**Crystals of four elements, calculated shear modulus, density and bulk modulus**

The table below lists shear modulus, density and bulk modulus for 10 crystals of four elements, calculated with EAM in LAMMPS. The mean atomic mass needs no calculation. It is fixed by the formula.

| crystal | structure | mean atomic mass (u) | shear modulus (GPa) | density (g/cm³) | bulk modulus (GPa) |
|---|---|---|---|---|---|
| Fe4CoNiPt2 | R3m | 91 | 74.47 | 13.0 | 224.25 |
| TaAlWMo | F-43m | 122 | 68.24 | 12.0 | 205.71 |
| Fe3CoNi4Pt4 | Pmm2 | 103 | 51.22 | 14.3 | 192.48 |
| Co3Ni7PdPt | Pmmm | 74 | 66.08 | 10.6 | 180.82 |
| Fe2Ni2Pd3Pt | Amm2 | 93 | 52.19 | 11.8 | 164.37 |
| FeCo2Ni4Cu | Pmm2 | 59 | 69.44 | 8.8 | 163.81 |
| FeCo3Ni3Pd | P-4m2 | 64 | 58.75 | 9.2 | 160.61 |
| AlCoNiPt | Pmmm | 85 | 46.23 | 10.9 | 158.63 |
| Fe4Co3Ni3Pd2 | P321 | 66 | 45.55 | 9.1 | 150.60 |
| AlNiWMo | F-43m | 91 | 42.97 | 9.8 | 144.16 |

Of all entries, Fe4CoNiPt2 shows the highest bulk modulus and AlNiWMo the lowest: 224.25 GPa against 144.16 GPa. The table shows a tendency for shear modulus to be higher where bulk modulus is higher. Fe3CoNi4Pt4 and FeCo2Ni4Cu run against this tendency. Fe3CoNi4Pt4 has the higher bulk modulus, 192.48 GPa against 163.81 GPa, yet its shear modulus is lower: 51.22 GPa against 69.44 GPa. Fe2Ni2Pd3Pt (bulk modulus 164.37 GPa, shear modulus 52.19 GPa) and FeCo2Ni4Cu (bulk modulus 163.81 GPa, shear modulus 69.44 GPa) match closely in bulk modulus but not in shear modulus.